# Worked example: change in volume per atom and distance to the site's neighbours of point defects in crystals that contain lithium

The table below lists the calculated change in volume per atom and distance to the site's neighbours of 6 point defects in crystals that contain lithium, obtained with WC in GPAW.

| crystal | crystal structure | defect | change in volume (%) | mean distance to neighbours (Å) |
|---|---|---|---|---|
| Li2CuSn | F-43m | 25% Ni | −1.41 | 2.656 |
| CaLi2SiO4 | I-42m | Ge-doped, cell of 32 atoms | 1.56 | 1.776 |
| LiH | rock salt | Mg-doped, cell of 54 atoms | 1.45 | 1.975 |
| KLiSnN2 | P-4m2 | 25% In | 1.36 | 2.162 |
| LiNbO2 | P6_3/mmc | 25% Se | 19.53 | 2.610 |
| LiH2BrO | Cmcm | 25% Te | 4.20 | 2.444 |

At the top of the range stands Li2CuSn with 25% Ni, with a distance to the site's neighbours of 2.656 Å. At the bottom stands Ge-doped CaLi2SiO4, with 1.776 Å. No clear connection between change in volume per atom and distance to the site's neighbours can be read from these values.